This table holds surface energy and mean nearest-neighbour distance of 10 films with (110) faces that contain molybdenum, each computed with SevenNet-l3i5 using SevenNet 0.13.0.

```
crystal,crystal structure,film,surface energy (J/m²),mean nearest-neighbour distance (Å)
NiMo(110),P4/mmm,7.4 Å,2.1,2.556
NiMoSi(110),half-Heusler,7.9 Å,2.0,2.382
WMoN(110),I4_1md,7.5 Å,2.6,2.020
Mo6C5(110),C2/m,13.2 Å,2.1,2.063
WMoSi4(110),P4/mmm,9.0 Å,1.6,2.527
WMo2(110),I4/mmm,4.4 Å,2.5,2.657
TiCoAuMo(110),P4mm,6.7 Å,1.6,2.561
CoNiMo2(110),Pmmm,6.5 Å,2.0,2.551
Ba2CaMoO6(110),Fm-3m,8.9 Å,0.9,2.149
CrAlMo(110),I4mm,8.8 Å,1.9,2.532
```

The surface energy spans 0.9 J/m² (Ba2CaMoO6(110)) to 2.6 J/m² (WMoN(110)). In this set, the surface energy does not follow the mean nearest-neighbour distance in any clear way. The 3 crystals that contain tungsten have a mean surface energy of 2.2 J/m². The others average 1.8 J/m².